Point defects in crystals that contain oxygen: maximum atomic spin moment and maximum gap near the Fermi level

For 16 point defects in crystals that contain oxygen, the maximum atomic spin moment and maximum gap near the Fermi level were calculated with VASP 6.6.1 at the TASK level and are given in the table. The crystal structures had been relaxed with r2SCAN before these calculations.

```json
[
  {"crystal": "MgO2", "crystal structure": "Pa-3", "defect": "Li-doped, cell of 48 atoms", "max. spin moment of an atom (μB)": 0.1, "max. gap near the Fermi level (eV)": 5.045},
  {"crystal": "LaBi2IO4", "crystal structure": "P4/mmm", "defect": "Pb-doped, cell of 32 atoms", "max. spin moment of an atom (μB)": 0.1, "max. gap near the Fermi level (eV)": 2.517},
  {"crystal": "TiVO3", "crystal structure": "R3c", "defect": "Mg-doped, cell of 40 atoms", "max. spin moment of an atom (μB)": 2.3, "max. gap near the Fermi level (eV)": 0.651},
  {"crystal": "SiO2", "crystal structure": "P4_12_12", "defect": "Pd-doped, cell of 24 atoms", "max. spin moment of an atom (μB)": 0.8, "max. gap near the Fermi level (eV)": 4.119},
  {"crystal": "Li3TaO4", "crystal structure": "I-43m", "defect": "Mg-doped, cell of 32 atoms", "max. spin moment of an atom (μB)": 0.4, "max. gap near the Fermi level (eV)": 4.561},
  {"crystal": "NiMoO4", "crystal structure": "P2/c", "defect": "Cu-doped, cell of 24 atoms", "max. spin moment of an atom (μB)": 1.7, "max. gap near the Fermi level (eV)": 0.761},
  {"crystal": "AlBiO3", "crystal structure": "R3c", "defect": "Ti-doped, cell of 40 atoms", "max. spin moment of an atom (μB)": 0.9, "max. gap near the Fermi level (eV)": 2.466},
  {"crystal": "HfSiO4", "crystal structure": "I4_1/amd", "defect": "Br-doped, cell of 36 atoms", "max. spin moment of an atom (μB)": 0.3, "max. gap near the Fermi level (eV)": 3.015},
  {"crystal": "MgMoO4", "crystal structure": "C2/m", "defect": "In-doped, cell of 24 atoms", "max. spin moment of an atom (μB)": 0.4, "max. gap near the Fermi level (eV)": 4.019},
  {"crystal": "Cu2O", "crystal structure": "Pn-3m", "defect": "Cr-doped, cell of 24 atoms", "max. spin moment of an atom (μB)": 4.1, "max. gap near the Fermi level (eV)": 0.494},
  {"crystal": "LiTaO3", "crystal structure": "R3c", "defect": "Co-doped, cell of 40 atoms", "max. spin moment of an atom (μB)": 2.7, "max. gap near the Fermi level (eV)": 1.508},
  {"crystal": "CaWO4", "crystal structure": "I4_1/a", "defect": "Ti-doped, cell of 24 atoms", "max. spin moment of an atom (μB)": 0.7, "max. gap near the Fermi level (eV)": 4.013},
  {"crystal": "BeO", "crystal structure": "wurtzite", "defect": "H-doped, cell of 72 atoms", "max. spin moment of an atom (μB)": 0.1, "max. gap near the Fermi level (eV)": 6.164},
  {"crystal": "Ta3NbO10", "crystal structure": "Cm", "defect": "10% N", "max. spin moment of an atom (μB)": 0.6, "max. gap near the Fermi level (eV)": 1.738},
  {"crystal": "KReO4", "crystal structure": "I4_1/a", "defect": "Sr-doped, cell of 24 atoms", "max. spin moment of an atom (μB)": 0.3, "max. gap near the Fermi level (eV)": 4.268},
  {"crystal": "MgAl2O4", "crystal structure": "Cmcm", "defect": "Fe-doped, cell of 42 atoms", "max. spin moment of an atom (μB)": 3.7, "max. gap near the Fermi level (eV)": 2.247}
]
```

Crystals with a larger maximum atomic spin moment mostly have a smaller maximum gap near the Fermi level. This does not hold for Mg-doped Li3TaO4 and Pb-doped LaBi2IO4: Mg-doped Li3TaO4 has the larger maximum atomic spin moment of the two, 0.4 μB compared with 0.1 μB, while its maximum gap near the Fermi level of 4.561 eV is larger than the 2.517 eV of Pb-doped LaBi2IO4.